**Outward shift of the neighbours and defect formation energy of point defects in crystals that contain aluminium**

The table lists the outward shift of the neighbours and defect formation energy of 14 point defects in crystals that contain aluminium, calculated with PBEsol in VASP.

| crystal | crystal structure | defect | mean outward shift of neighbours (Å) | defect formation energy (eV) |
|---|---|---|---|---|
| AlGa2As2P | Imm2 | Al-on-Ga antisite, cell of 30 atoms | 0.00 | -0.26 |
| Li2AlAg | F-43m | Ag-on-Al antisite, cell of 32 atoms | 0.03 | 0.35 |
| TiAl4Cu | Cmmm | Ti-on-Al antisite (site 5 of 5), cell of 24 atoms | -0.05 | 0.64 |
| Al4CuRu | P4/mmm | Cu-on-Ru antisite, cell of 24 atoms | -0.01 | 1.48 |
| V2AlC | P6_3/mmc | Al-on-V antisite, cell of 32 atoms | 0.03 | 1.57 |
| GaAlN2 | Pm | Ga-on-Al antisite (site 2 of 4), cell of 32 atoms | 0.04 | 1.79 |
| Al10WMo | P312 | Al vacancy (site 3 of 5), cell of 35 atoms | -0.02 | 2.10 |
| Al4Ga2As5P | Cm | As-on-Al antisite (site 4 of 4), cell of 36 atoms | 0.13 | 2.23 |
| AlSb | zinc blende | Al vacancy, cell of 31 atoms | -0.29 | 2.48 |
| AlSnHN2 | P-6m2 | Sn-on-Al antisite, cell of 30 atoms | 0.15 | 2.55 |
| LiAlH4 | I4_1/a | Al-on-Li antisite, cell of 60 atoms | 0.04 | 3.00 |
| Al2Ga2InAs5 | R3m | As vacancy (next to 4 Ga), cell of 29 atoms | -0.21 | 3.18 |
| AlInAsP | Pmm2 | P vacancy, cell of 31 atoms | -0.18 | 3.18 |
| Zr4Al2CO | P-3m1 | O vacancy, cell of 31 atoms | 0.01 | 5.29 |

No clear link between defect formation energy and outward shift of the neighbours appears in these data. The Sn-on-Al antisite in AlSnHN2 has the largest outward shift of the neighbours, 0.15 Å, and the Al vacancy in AlSb the smallest, -0.29 Å.

Only neutral defects are considered, and atoms added or removed are exchanged with the pure elements.